The table lists the mean nearest-neighbour distance, minimum direct gap, minimum optical phonon frequency and maximum zone-centre phonon frequency without LO shift of 8 crystals of space group R3m, as calculated with PBEsol in GPAW.

| crystal | mean nearest-neighbour distance (Å) | minimum direct gap (eV) | min. optical phonon at Γ (cm⁻¹) | max. phonon at Γ, no LO shift (cm⁻¹) |
|---|---|---|---|---|
| LiAuI2 | 2.75 | 0.6 | 17.6 | 288.6 |
| K4ZnAsP | 2.84 | 1.0 | 44.1 | 395.4 |
| TiCdAsP | 2.39 | 1.2 | 48.8 | 429.8 |
| Si3Ge7 | 2.42 | 0.3 | 47.0 | 466.4 |
| TiSnPb2O6 | 2.07 | 2.7 | -94.8 | 776.0 |
| HfSiC2 | 1.97 | 1.2 | 123.6 | 780.6 |
| VGaC2 | 1.91 | 1.4 | 153.6 | 801.7 |
| BaSrHf2O6 | 2.24 | 3.6 | -135.5 | 846.8 |

Of all entries, the minimum direct gap is largest for BaSrHf2O6 (3.6 eV) and smallest for Si3Ge7 (0.3 eV). Crystals with a larger minimum direct gap tend to have a higher maximum zone-centre phonon frequency without LO shift as well. An exception is formed by K4ZnAsP and Si3Ge7: the minimum direct gap of K4ZnAsP (1.0 eV) is larger than that of Si3Ge7 (0.3 eV), yet its maximum zone-centre phonon frequency without LO shift (395.4 cm⁻¹) is lower than that of Si3Ge7 (466.4 cm⁻¹). The phonon frequencies are tabulated with imaginary values given a negative sign. Any such value is to be read as a sign that the structure cannot remain stable in this form.